Crystals of four elements: shear modulus, bulk modulus and longitudinal speed of sound

Using MACE 0.3.16 and MACE-MPA-0, I worked out the shear modulus, bulk modulus and longitudinal speed of sound of 17 crystals of four elements. The results are gathered in the table.

| crystal | shear modulus (GPa) | bulk modulus (GPa) | longitudinal speed of sound (km/s) |
|---|---|---|---|
| Zn6CdTe5Se2 (R3m) | 19.20 | 45.00 | 3.6 |
| Mg3ZnCd2O6 (Pm) | 33.12 | 97.16 | 5.5 |
| ZnAlAsSe (R3m) | 32.23 | 69.29 | 5.1 |
| KLaZr2O6 (P4/mmm) | 79.34 | 164.01 | 7.2 |
| ScAlInN3 (Cc) | 53.32 | 128.01 | 6.5 |
| Mn4FeCoGe2 (P-4m2) | 78.91 | 137.88 | 5.4 |
| ZnIn4CdS8 (F-43m) | 24.15 | 67.20 | 4.6 |
| K8TiPbO8 (P1) | 14.13 | 33.92 | 4.1 |
| Ta2NbPN2 (Pm) | 40.34 | 161.06 | 4.5 |
| La2LuAlO6 (Pm) | 36.42 | 96.56 | 5.1 |
| Mg2Ge2Sb3P (C2) | 13.08 | 45.26 | 3.9 |
| Sc3AlGa4O12 (P1) | 57.49 | 140.14 | 6.9 |
| LiGeNO (Pca2_1) | 58.23 | 82.57 | 6.3 |
| In4BiSbP2 (R3m) | 14.10 | 45.15 | 3.4 |
| Hg8Te3Se2S3 (Pm) | 13.33 | 39.46 | 2.8 |
| ZrHfSiC (Pmc2_1) | 81.85 | 156.25 | 5.5 |
| Cs2Rb2Br2O (I4/mmm) | 5.91 | 13.12 | 2.4 |

The highest longitudinal speed of sound in the table belongs to KLaZr2O6, at 7.2 km/s, and the lowest to Cs2Rb2Br2O, at 2.4 km/s. The longitudinal speed of sound and the shear modulus largely move in step: the higher the one, the higher the other, as a rule. Sc3AlGa4O12 and ZrHfSiC break the pattern. With 6.9 km/s, Sc3AlGa4O12 has the higher longitudinal speed of sound (against 5.5 km/s for ZrHfSiC), while its shear modulus of 57.49 GPa is lower than the 81.85 GPa of ZrHfSiC. If I separate the 4 crystals that contain aluminium from the others, their mean longitudinal speed of sound comes to 5.9 km/s, compared with 4.6 km/s.